This brief records the minimum optical phonon frequency and volume per atom calculated for 9 crystals of two elements. All values came from PBE calculations run in SIESTA.

| crystal | structure | min. optical phonon at Γ (cm⁻¹) | volume per atom (Å³) |
|---|---|---|---|
| RuSn2 | rutile | 43 | 24.87 |
| SrSi2 | P4_132 | 60 | 23.72 |
| ZrHf | WC type | 84 | 22.99 |
| Pt2W | Immm | 103 | 15.48 |
| NbCu | WC type | 116 | 15.50 |
| Ta3Nb | Fm-3m | 125 | 18.23 |
| TaNi2 | I4/mmm | 176 | 13.13 |
| Li3Pb | Fm-3m | 208 | 18.98 |
| NiB | NiAs type | 242 | 8.60 |

In general, the volume per atom was smaller where the minimum optical phonon frequency was higher. Against this, Li3Pb had a higher minimum optical phonon frequency than Pt2W (208 cm⁻¹ and 103 cm⁻¹), while its volume per atom was larger (18.98 Å³ and 15.48 Å³). Across the table, the minimum optical phonon frequency ranged from 43 cm⁻¹ for RuSn2 to 242 cm⁻¹ for NiB.